Table of bulk modulus and mean nearest-neighbour distance for crystals that contain lead

Below are the bulk modulus and mean nearest-neighbour distance of 9 crystals that contain lead. The values come from SevenNet-l3i5 calculations done in SevenNet 0.13.0, not from measurement.

| crystal | structure | bulk modulus (GPa) | mean nearest-neighbour distance (Å) |
|---|---|---|---|
| Mg2PbO4 | spinel | 107.8 | 2.1067 |
| HfTiPb2O6 | P4/mmm | 169.2 | 2.1725 |
| Sr2ZrPbO6 | P4/mmm | 132.1 | 2.2809 |
| MgBePb2As4 | I-4 | 50.5 | 2.4429 |
| Si3Sn2Pb3 | Pm | 39.9 | 2.6243 |
| Mg3Pb3Se2S4 | Cm | 47.9 | 2.7374 |
| Ca4Mg3Ge4Pb | P-43m | 44.2 | 2.9473 |
| ZnHgPb6Te8 | P2/m | 20.6 | 2.9967 |
| KPbBr3 | cubic perovskite | 19.0 | 3.2312 |

In most cases, the crystal with the larger mean nearest-neighbour distance has the lower bulk modulus. Against the tendency, the bulk modulus of HfTiPb2O6 is higher than that of Mg2PbO4 (169.2 GPa against 107.8 GPa), even though HfTiPb2O6 has the larger mean nearest-neighbour distance (2.1725 Å against 2.1067 Å).

For the 3 entries that contain oxygen, the bulk modulus averages 136.4 GPa. The remaining entries average 37.0 GPa. HfTiPb2O6 has the highest bulk modulus in the table, 169.2 GPa, and KPbBr3 the lowest, 19.0 GPa.